Computed band gaps of crystals with the zinc-blende structure

The table lists the band gaps of 6 crystals with the zinc-blende structure, calculated with PBE in the unnamed code. The mean atomic mass is not a result of the calculations but follows from the formula.

```
crystal,mean atomic mass (u),band gap (eV)
KH,20,3.64
NaH,12,3.61
ZnH,33,0.00
EuBi,180,0.00
InF,67,1.92
TaTl,193,0.00
```

- The mean band gap is 2.42 eV for the 3 crystals that contain hydrogen and 0.64 eV for all others.
- A higher mean atomic mass tends to go with a smaller band gap.
- KH and NaH go against this tendency: KH has the higher mean atomic mass (20 u against 12 u), yet its band gap is larger (3.64 eV against 3.61 eV).